### Computed density of states near the Fermi level, surface energy and work function for a set of films with (100) faces that contain silicon

Calculated values of density of states near the Fermi level, surface energy and work function are reported here for 10 films with (100) faces that contain silicon. They were obtained with the unnamed code at the r2SCAN level.

```
crystal         crystal structure    film  DOS within 0.2 eV of the Fermi level (states/eV per atom)  surface energy (J/m²)  work function (eV)
LaRhSi3(100)                 I4mm  12.7 Å                                                        0.3                  1.208                 3.9
Hf2TaSi2(100)              P4/mbm   6.8 Å                                                        0.8                  2.787                 3.9
CaCo2Si2(100)              I4/mmm   9.6 Å                                                        0.6                  2.006                 4.1
WMoSi4(100)                  Cmmm  11.2 Å                                                        0.4                  2.371                 4.2
TaW2Si6(100)                 C2/m  15.8 Å                                                        0.4                  2.428                 4.4
Ru2Si(100)                   Pnma   7.9 Å                                                        0.7                  2.606                 4.5
TiVCo2Si2(100)             Pmn2_1   7.2 Å                                                        0.9                  2.989                 4.6
NiPdSi2(100)               Pmn2_1   8.5 Å                                                        0.4                  1.661                 4.8
NiRu2Si6(100)                Immm   5.8 Å                                                        0.4                  1.424                 4.9
NiSi(100)                    Pnma  13.0 Å                                                        0.4                  2.355                 5.0
```

There is a broad tendency for the density of states near the Fermi level to increase with the surface energy: entries with a higher surface energy mostly show a higher density of states near the Fermi level. TaW2Si6(100) and CaCo2Si2(100) depart from this trend: TaW2Si6(100) has the higher surface energy (2.428 J/m² against 2.006 J/m²), yet its density of states near the Fermi level is lower (0.4 states/eV per atom against 0.6 states/eV per atom). Of the crystals listed, 3 contain nickel. Their density of states near the Fermi level averages 0.4 states/eV per atom, whereas the remaining crystals average 0.6 states/eV per atom. The values of density of states near the Fermi level span the interval between 0.3 states/eV per atom, for LaRhSi3(100), and 0.9 states/eV per atom, for TiVCo2Si2(100).